Point defects in crystals that contain zinc: defect formation energy and gap between filled and empty levels

The table lists the defect formation energy and gap between filled and empty levels of 16 point defects in crystals that contain zinc, as calculated with r2SCAN in GPAW.

\begin{tabular}{lrrrr}
\hline
crystal & crystal structure & defect & defect formation energy (eV) & gap between filled and empty levels (eV) \\
\hline
MgZn2O3 & R3 & O vacancy (site 1 of 4), cell of 23 atoms & 4.724 & 2.028 \\
ZnCr2Se4 & spinel & Cr vacancy, cell of 27 atoms & 4.287 & 0.000 \\
Zn5HgSe6 & Pm & Se vacancy (site 2 of 6), cell of 23 atoms & 4.030 & 1.234 \\
NaZnAs & P4/nmm & Zn interstitial, cell of 25 atoms & 2.609 & 0.000 \\
ZnHgS2 & P3m1 & Hg vacancy, cell of 35 atoms & 2.446 & 0.000 \\
KZn4As3 & P4/mmm & K vacancy, cell of 31 atoms & 2.227 & 0.000 \\
RbZn4As3 & P4/mmm & As-on-Zn antisite, cell of 32 atoms & 2.199 & 0.000 \\
ZnCd2HgTe4 & P3m1 & Hg-on-Cd antisite (site 2 of 2), cell of 32 atoms & 0.697 & 0.616 \\
Zn2TeSe & R3m & Te-on-Se antisite, cell of 28 atoms & 0.455 & 1.218 \\
ZnAl2O4 & spinel & Al-on-Zn antisite, cell of 28 atoms & 0.208 & 0.000 \\
ZnCd3Se4 & P-43m & Zn-on-Cd antisite, cell of 32 atoms & -0.091 & 1.151 \\
ZnBeSe2 & R3m & Be-on-Zn antisite, cell of 28 atoms & -0.258 & 3.016 \\
Zn2SeS & P-4m2 & S-on-Se antisite, cell of 32 atoms & -0.305 & 2.193 \\
ZnCu2O4 & I4\_1/a & Zn-on-Cu antisite, cell of 28 atoms & -0.376 & 0.339 \\
Zn3Te2Se & P3m1 & Se-on-Te antisite (site 1 of 2), cell of 24 atoms & -0.480 & 1.129 \\
Zn2CdTe3 & P3m1 & F interstitial, cell of 25 atoms & -1.994 & 0.000 \\
\hline
\end{tabular}

In this table, defect formation energy and gap between filled and empty levels do not appear to be related in any clear way. The energies listed are for neutral defects. Atoms removed or added are exchanged with the pure elements.